# Comparing mean nearest-neighbour distance, density, Young's modulus and bulk modulus among crystals of three elements

In this example we consider 6 crystals of three elements. For each of them the mean nearest-neighbour distance, density, Young's modulus and bulk modulus were calculated at the PBE level using VASP 6.6.1, and the results are collected in the following table.

```
crystal,structure,mean nearest-neighbour distance (Å),density (g/cm³),Young's modulus (GPa),bulk modulus (GPa)
Ca2RuH6,Fm-3m,1.90,3.308,99.6,57.32
TiSiO4,Pnc2,1.79,4.243,292.7,245.23
Ni2RuSi6,I4/mmm,2.37,5.111,125.9,153.49
Cu4SeS,Amm2,2.27,5.692,48.6,44.85
Al4RuMo,Cmmm,2.65,5.720,112.1,149.05
GaNi3Hg2,P4/mmm,2.62,12.190,91.8,126.23
```

The table suggests a connection between density and mean nearest-neighbour distance. Crystals with a higher density usually show a larger mean nearest-neighbour distance as well. Not every crystal fits this picture. For TiSiO4 the density is 4.243 g/cm³, which is higher than the 3.308 g/cm³ of Ca2RuH6, but for Ca2RuH6 the mean nearest-neighbour distance is 1.90 Å, and that of TiSiO4, 1.79 Å, is smaller. Averaged over the 3 crystals that contain ruthenium, the density comes to 4.713 g/cm³, compared with 7.375 g/cm³ for the others. The density ranges from 3.308 g/cm³ for Ca2RuH6 to 12.190 g/cm³ for GaNi3Hg2.